## Crystals that contain mercury, mean nearest-neighbour distance and density from calculation

We report calculated mean nearest-neighbour distance and density for 15 crystals that contain mercury. Calculations used TPSS in VASP. Mean atomic masses are derived from the formulae and do not result from the calculations.

\begin{tabular}{lrrrr}
\hline
crystal & structure & mean nearest-neighbour distance (Å) & density (g/cm³) & mean atomic mass (u) \\
\hline
Mg3HgSe2S2 & P3m1 & 2.5189 & 4.0 & 62 \\
Cd4HgS5 & I-4m2 & 2.5736 & 5.1 & 81 \\
KHgF3 & cubic perovskite & 2.4815 & 5.1 & 59 \\
Mg5HgO6 & Cmmm & 2.1187 & 5.4 & 35 \\
Cd2HgSeS2 & P3m1 & 2.6026 & 5.7 & 95 \\
CdHgSeS & P3m1 & 2.6228 & 6.2 & 106 \\
CdHgTeS & R3m & 2.6506 & 6.2 & 118 \\
ZnHgSe2 & P3m1 & 2.5335 & 6.6 & 106 \\
HgZnTe2 & P3m1 & 2.7244 & 6.6 & 130 \\
ZnHgTeSe & R3m & 2.6275 & 6.6 & 118 \\
HgS & zinc blende & 2.6027 & 7.1 & 116 \\
Hg3TeSeS & P3m1 & 2.6844 & 7.4 & 140 \\
Hg3Te2Se & Imm2 & 2.7729 & 7.5 & 156 \\
Zn3CdHg2O6 & Cm & 2.0571 & 7.7 & 67 \\
ZnHg3 & Cu3Au type & 3.1233 & 12.9 & 167 \\
\hline
\end{tabular}

The largest mean nearest-neighbour distance is found for ZnHg3, the smallest mean nearest-neighbour distance for Zn3CdHg2O6. A larger mean nearest-neighbour distance is mostly accompanied by a higher mean atomic mass. For KHgF3 and Zn3CdHg2O6 the trend does not hold: KHgF3 has the larger mean nearest-neighbour distance (2.4815 Å, 2.0571 Å for Zn3CdHg2O6), and its mean atomic mass of 59 u is lower than the 67 u of Zn3CdHg2O6.